Comparing effective electron masses in crystals of space group I-4m2

The table below collects the effective electron masses for 8 crystals of space group I-4m2, computed with r2SCAN in VASP 6.6.1. Just so it's clear where the structures come from, they had been relaxed with PBEsol beforehand, not with the method used for these values. Mean atomic mass is different: there is no calculation behind it, just the chemical formula.

| crystal | mean atomic mass (u) | electron mass (mₑ) |
|---|---|---|
| LuNbSi2O8 | 37.67 | 2.2 |
| Hf2SiGeO8 | 48.81 | 0.6 |
| ZrSi2GeO8 | 29.00 | 0.4 |
| SnSiO4 | 35.13 | 0.3 |
| Al3Ga4As6P | 60.02 | 0.2 |
| MgCd4O5 | 55.39 | 0.1 |
| Al2GaSb3 | 81.49 | 0.1 |
| Al3Ga4SbAs6 | 66.51 | 0.1 |

Split the table into the 4 crystals that contain silicon and the others, and the mean effective electron mass is 0.9 mₑ for the first group and 0.1 mₑ for the second. As a rough rule in this table, a larger effective electron mass goes along with a lower mean atomic mass, with some exceptions. Take LuNbSi2O8 and ZrSi2GeO8, though. The effective electron mass of LuNbSi2O8 is larger, 2.2 mₑ to 0.4 mₑ, but its mean atomic mass, at 37.67 u, is higher than the 29.00 u of ZrSi2GeO8.